The table lists the maximum zone-centre phonon frequency without LO shift, formation energy and Debye temperature of 10 crystals of three elements. All values were calculated with PET-MAD-S 1.6 in UPET 0.3.1.

```
crystal,"max. phonon at Γ, no LO shift (cm⁻¹)",formation energy (eV/atom),elastic Debye temperature (K)
Pb4CI4 (I4/mmm),312.15,-0.04,114.2
In6Sb5As (Cm),198.77,-0.25,199.3
Cu2AgSn (Pm),195.83,0.08,237.1
SrAl2Ga2 (P-3m1),263.12,-0.25,254.8
In2AsP (P2_1/m),445.71,-0.26,256.2
MgZn3Se4 (I-42m),298.63,-1.01,273.9
NbWMo2 (Cmm2),219.17,-0.03,355.8
SiPbC2 (P3m1),833.22,0.84,469.7
Zr3Nb5Si8 (Pm),458.01,-0.78,536.5
LaAl3C3 (P6_3/mmc),771.74,-0.31,694.0
```

Crystals with a higher Debye temperature mostly have a higher maximum zone-centre phonon frequency without LO shift as well. There are exceptions. One exception is NbWMo2. It has a higher Debye temperature than Pb4CI4 (355.8 K against 114.2 K), but its maximum zone-centre phonon frequency without LO shift is lower (219.17 cm⁻¹ against 312.15 cm⁻¹). Mean maximum zone-centre phonon frequency without LO shift: 639.04 cm⁻¹ for the 3 crystals that contain carbon, 297.03 cm⁻¹ for the others. The maximum zone-centre phonon frequency without LO shift is highest for SiPbC2 and lowest for Cu2AgSn. The values are 833.22 cm⁻¹ and 195.83 cm⁻¹.